# Table of minimum direct gap, lattice parameter a and maximum zone-centre phonon frequency without LO shift for crystals of space group P4_2/mnm that contain oxygen

For 9 crystals of space group P4_2/mnm that contain oxygen, we calculated the minimum direct gap, lattice parameter a and maximum zone-centre phonon frequency without LO shift with r2SCAN in the unnamed code, and the results are listed in the table.

| crystal | minimum direct gap (eV) | a (Å) | max. phonon at Γ, no LO shift (cm⁻¹) |
|---|---|---|---|
| Al2MoO6 | 1.220 | 4.4866 | 873.0 |
| Ga2MoO6 | 1.007 | 4.5801 | 842.0 |
| TiO2 | 2.220 | 4.5967 | 811.9 |
| BeO | 8.117 | 4.6041 | 996.6 |
| In2MoO6 | 1.339 | 4.8150 | 810.7 |
| HfO2 | 4.531 | 4.8382 | 801.0 |
| ZrO2 | 4.128 | 4.8678 | 777.5 |
| MgO | 4.171 | 5.4985 | 625.5 |
| ZnO | 1.207 | 5.5133 | 590.3 |

Compare maximum zone-centre phonon frequency without LO shift and lattice parameter a and you find that the higher the maximum zone-centre phonon frequency without LO shift, the smaller the lattice parameter a, in most but not all cases. The tendency does not hold everywhere. Take BeO and Ga2MoO6: BeO has the higher maximum zone-centre phonon frequency without LO shift, 996.6 cm⁻¹ against 842.0 cm⁻¹, but its lattice parameter a of 4.6041 Å is larger than the 4.5801 Å of Ga2MoO6. Here is a clean trend down a group: Al2MoO6 4.4866 Å, Ga2MoO6 4.5801 Å, In2MoO6 4.8150 Å. The lattice parameter a rises with each step. The lattice parameter a runs from 4.4866 Å for Al2MoO6 up to 5.5133 Å for ZnO. It helps to group the crystals. Those that contain molybdenum, 3 in all, have a mean lattice parameter a of 4.6272 Å, while the others come to 4.9864 Å.